The table lists the elastic constant C12 and elastic constant C44 of 11 crystals that contain silver, as calculated with PET-OMat-S in UPET.

```
crystal            C12 (GPa)  C44 (GPa)
AgInTe2 (R3m)           32.7          8
Li2AgSn (Heusler)       38.4         39
ErYCdAg (F-43m)         48.2         33
Ni2AgTe4 (spinel)       50.0         21
LaNiAg (P-62m)          50.1         31
Ag3AuCl4 (I4/mmm)       56.6          6
Ti2AlAg (P4/mmm)        72.7         78
Cd3Cu7Ag2 (P-4m2)       96.5         45
CoCu2Ag (P-6m2)        122.0         34
Al3FeNi3Ag (P4mm)      130.7        100
TaAgIr2 (Heusler)      252.0        135
```

Of all crystals listed, TaAgIr2 has the highest elastic constant C12 (252.0 GPa), while AgInTe2 has the lowest (32.7 GPa). As a general tendency, the elastic constant C44 is higher where the elastic constant C12 is higher. The tendency does not hold for every pair. For Ag3AuCl4, the elastic constant C12 is higher than for Li2AgSn (56.6 GPa and 38.4 GPa), but the elastic constant C44 is lower (6 GPa and 39 GPa).